For 7 crystals that contain selenium, the mean nearest-neighbour distance and Debye temperature were calculated with PBEsol using SIESTA, and the results are collected below.

| crystal | mean nearest-neighbour distance (Å) | elastic Debye temperature (K) |
|---|---|---|
| Ba3SeS2 (P-6m2) | 3.19 | 229.1 |
| Na3SbSe4 (I-43m) | 2.73 | 164.6 |
| HgSe (wurtzite) | 2.67 | 129.2 |
| HgCdSe2 (P-4m2) | 2.63 | 155.4 |
| ZnCd3Te3Se (R3m) | 2.60 | 170.5 |
| Pt4Se3S (Pm-3m) | 2.59 | 214.1 |
| Ga2CuAgSe4 (I-4) | 2.46 | 217.9 |

Looking at the mean nearest-neighbour distance, Ga2CuAgSe4 is at the low end of the table with 2.46 Å and Ba3SeS2 at the high end with 3.19 Å. Knowing the Debye temperature of a crystal in this table tells you little about its mean nearest-neighbour distance.